Volume per atom and band gap of crystals that contain sulfur

VASP was used with PBEsol+U for all entries. The table holds volume per atom and band gap. It covers 11 crystals that contain sulfur.

| crystal | volume per atom (Å³) | band gap (eV) |
|---|---|---|
| Sn2TeS (P4/mmm) | 27.70 | 0.000 |
| HgS (wurtzite) | 25.52 | 0.000 |
| Cd2TeS (R3m) | 29.35 | 0.000 |
| ZnAu2SiSe2S2 (C2) | 21.39 | 0.686 |
| ZnCdSeS (R3m) | 23.06 | 0.692 |
| Cd3SnSe2S2 (P3m1) | 28.25 | 0.846 |
| ZnAg2SiSe2S2 (C2) | 21.48 | 0.859 |
| Zn5CdS6 (P3m1) | 19.33 | 1.834 |
| Li2ZnSiSe2S2 (C2) | 20.17 | 2.237 |
| MgZn5S6 (P3m1) | 19.00 | 2.768 |
| MgS (wurtzite) | 22.51 | 3.317 |

There is an inverse trend here. Where the band gap is larger, the volume per atom is mostly smaller. An exception is MgS compared with Zn5CdS6. Its band gap is larger: 3.317 eV versus 1.834 eV. Its volume per atom is larger: 22.51 Å³ versus 19.33 Å³. Compare Cd3SnSe2S2 with ZnAg2SiSe2S2. The band gap is almost equal, 0.846 eV against 0.859 eV. The volume per atom is not: 28.25 Å³ against 21.48 Å³.